**Calculated elastic constant C11 and elastic constant C33: crystals that contain carbon**

Below are elastic constant C11 and elastic constant C33 for 12 crystals that contain carbon. The values were computed with PET-OMAD-S, using UPET 0.3.1.

| crystal | structure | C11 (GPa) | C33 (GPa) |
|---|---|---|---|
| NbMoCN | P3m1 | 544.52 | 736.5 |
| Hf2TiC3 | P-3m1 | 449.13 | 424.2 |
| SnC3 | P-4m2 | 346.34 | 421.3 |
| Ti2Nb4C3 | P-3m1 | 341.29 | 292.1 |
| V2SiC | P4/mmm | 334.28 | 422.3 |
| Zr3CN | R3c | 282.14 | 331.6 |
| Y6SiPbC2 | P4/mmm | 189.24 | 190.1 |
| Y6InPbC2 | P4/mmm | 177.18 | 176.6 |
| ZrSi3Ge3C | P3m1 | 154.28 | 159.0 |
| Si3Sn2C | I-4m2 | 86.72 | 125.8 |
| SrHfC3N6 | R3 | 52.86 | 92.5 |
| Rb2PtC2 | P-3m1 | 39.05 | 316.9 |

The table shows a tendency toward a higher elastic constant C33 in crystals with a higher elastic constant C11. The tendency does not hold for Y6InPbC2 and Rb2PtC2. Although the elastic constant C11 of Y6InPbC2 (177.18 GPa) is higher than that of Rb2PtC2 (39.05 GPa), its elastic constant C33 (176.6 GPa) is lower than that of Rb2PtC2 (316.9 GPa). The highest elastic constant C11 belongs to NbMoCN, at 544.52 GPa. The lowest belongs to Rb2PtC2, at 39.05 GPa.